In this section we turn to 12 crystals that contain platinum, whose formation energy and net spin moment per atom were calculated with PBEsol using VASP and are set out in the table below.

| crystal | structure | formation energy (eV/atom) | net moment per atom (μB) |
|---|---|---|---|
| NiPt6Ge | P4/mmm | -0.13 | 0.00 |
| CoCu5AgPt | Pmm2 | 0.09 | 0.18 |
| Mn6NiPt | P4/mmm | -0.04 | 0.30 |
| PrGa3Pt | I-4m2 | -0.70 | 0.44 |
| Fe2CoPtB2 | Pma2 | -0.24 | 0.83 |
| MnCoPt6 | P4/mmm | -0.17 | 0.91 |
| Fe3Ag4Pd3Pt2 | P2/m | 0.08 | 0.95 |
| CoPt | WC type | -0.02 | 1.09 |
| Co3Pt2 | C2/m | -0.05 | 1.19 |
| MnFe2Pt5 | I4/mmm | -0.19 | 1.43 |
| FeCoPt | Imm2 | -0.07 | 1.57 |
| MnFe4Pt5 | P2/m | -0.20 | 1.67 |

Of the crystals listed, CoCu5AgPt has the highest formation energy, 0.09 eV/atom, and PrGa3Pt the lowest, at -0.70 eV/atom. If one sets the net spin moment per atom against the formation energy, no consistent pattern emerges for these crystals.